### Computed maximum gap near the Fermi level and maximum atomic spin moment for a set of point defects in crystals that contain oxygen

The table lists the maximum gap near the Fermi level and maximum atomic spin moment of 11 point defects in crystals that contain oxygen, calculated with PBEsol in Quantum ESPRESSO 7.5.

\begin{tabular}{lrrrr}
\hline
crystal & crystal structure & defect & max. gap near the Fermi level (eV) & max. spin moment of an atom (μB) \\
\hline
LiAlO2 & R-3m & 25\% Cd, +1\% biaxial strain in the (0001) plane & 4.05 & 0.16 \\
ZrHfO4 & I4\_1/a & Li interstitial, cell of 25 atoms & 3.47 & 0.08 \\
Mg2TiSiO6 & R3 & In-doped, cell of 40 atoms & 3.22 & 0.11 \\
Li2ZrWO6 & R3 & Li vacancy (6-fold site), cell of 39 atoms & 3.12 & 0.09 \\
Al3InO6 & Cm & 8.33\% N & 2.54 & 0.43 \\
BaTiO3 & Pm & Ti vacancy, cell of 29 atoms & 2.41 & 0.38 \\
BaSnO3 & cubic perovskite & 25\% V & 2.08 & 0.79 \\
NaNO3 & R-3c & 16.7\% F & 2.02 & 0.19 \\
TiO2 & P4\_2/mnm & Ti vacancy, cell of 23 atoms & 1.69 & 0.78 \\
Zn4SiGeO8 & P3m1 & N-doped, cell of 28 atoms & 1.48 & 0.33 \\
CaNi2O4 & I4\_1/a & Ni vacancy, cell of 27 atoms & 0.22 & 0.66 \\
\hline
\end{tabular}

BaSnO3 with 25% V has the largest maximum atomic spin moment in the table, at 0.79 μB, while the Li interstitial in ZrHfO4 has the smallest, at 0.08 μB. Where the maximum gap near the Fermi level is larger, the maximum atomic spin moment is usually smaller, although the relation is not strict. The tendency does not hold for Al3InO6 with 8.33% N and NaNO3 with 16.7% F. Although Al3InO6 with 8.33% N has a larger maximum gap near the Fermi level (2.54 eV, against 2.02 eV for NaNO3 with 16.7% F), its maximum atomic spin moment of 0.43 μB is larger than the 0.19 μB of NaNO3 with 16.7% F.